Here are calculated substitution energy and maximum atomic spin moment for 10 point defects in crystals that contain palladium. The calculations were done with PBE in VASP.

| crystal | crystal structure | defect | substitution energy (eV) | max. spin moment of an atom (μB) |
|---|---|---|---|---|
| Ni2Pd | I4/mmm | Zn-doped, cell of 27 atoms | -0.78 | 0.740 |
| FePd | R-3m | Pt-doped, cell of 32 atoms | -0.72 | 2.965 |
| NiPd5 | P-3m1 | Au-doped, cell of 24 atoms | -0.14 | 0.927 |
| MnPd | CsCl type | Pt-doped, cell of 32 atoms | -0.12 | 3.932 |
| CoPdO2 | R-3m | Fe-doped, cell of 28 atoms | -0.09 | 1.034 |
| BaNaPdH3 | P6_3/mmc | Ca-doped, cell of 36 atoms | 0.00 | 0.071 |
| Pd2Pt | P-3m1 | Co-doped, cell of 24 atoms | 0.16 | 2.190 |
| Mn3PdTe4 | C2/m | Cd-doped, cell of 32 atoms | 0.25 | 3.910 |
| Fe6PdPt | P4/mmm | Ni-doped, cell of 32 atoms | 0.58 | 2.734 |
| LiPd2Sn | Heusler | Fe-doped, cell of 32 atoms | 1.58 | 2.191 |

Between substitution energy and maximum atomic spin moment there is no clear pattern in this table. Substitution energy ranges from -0.78 eV for Zn-doped Ni2Pd up to 1.58 eV for Fe-doped LiPd2Sn. Defect energies are for neutral defects, with atoms exchanged with the pure elements.